**Crystals that contain zinc, calculated minimum direct gap and effective hole mass**

The table lists the minimum direct gap and effective hole mass of 6 crystals that contain zinc, calculated with PW91 in VASP 6.6.1. Unlike the other columns, the mean atomic mass comes from the formula alone.

```
crystal	minimum direct gap (eV)	mean atomic mass (u)	hole mass (mₑ)
Zn3TeSeS (P3m1)	0.332	72.46	0.20
Zn6Te2Se3S (P3m1)	0.331	76.37	0.21
ZnSe (zinc blende)	1.143	72.18	0.22
Zn2CdHgS4 (P3m1)	0.609	71.50	0.32
Mg2Zn4Se5S (P3m1)	1.470	61.42	0.39
MgZnO2 (P4/mmm)	2.660	30.42	0.77
```

The mean atomic mass mostly falls as the effective hole mass rises, being lower in crystals whose effective hole mass is larger. Zn6Te2Se3S and Zn3TeSeS run against the tendency. Zn6Te2Se3S has the larger effective hole mass, 0.21 mₑ against 0.20 mₑ, yet the higher mean atomic mass, 76.37 u against 72.46 u.